**Calculated densities for crystals that contain rubidium**

Below you find the densities of 11 crystals that contain rubidium. None of these values were measured. They were calculated with RPBE in SIESTA 5.4.2. The column with the mean atomic mass needs no calculation. You can get it from the formula alone.

```
crystal           structure  mean atomic mass (u)  density (g/cm³)
RbC8                   Fddd                    20             2.38
Rb5Ag3                 P3m1                    94             2.73
RbBa3              P6_3/mmc                   124             3.26
Rb2PtCl6              Fm-3m                    64             3.47
RbAlO2                Fd-3m                    36             3.48
Rb5Au3                 P3m1                   127             3.83
RbCdF3     cubic perovskite                    51             4.50
Rb2CdHgF6             Fm-3m                    60             5.09
RbLaTi2O6            P4/mmm                    42             5.43
RbLaZr2O6            P4/mmm                    50             5.64
RbLaHf2O6            P4/mmm                    68             7.73
```

Next, compare the density with the mean atomic mass. In this table, the two show no clear relation. Let us compare averages. The 3 crystals that contain lanthanum have a mean density of 6.27 g/cm³. The rest have a mean density of 3.59 g/cm³.

One caution applies here. Some of these crystals exist only on paper. Calculations of this kind do not tell us whether all of them can be made.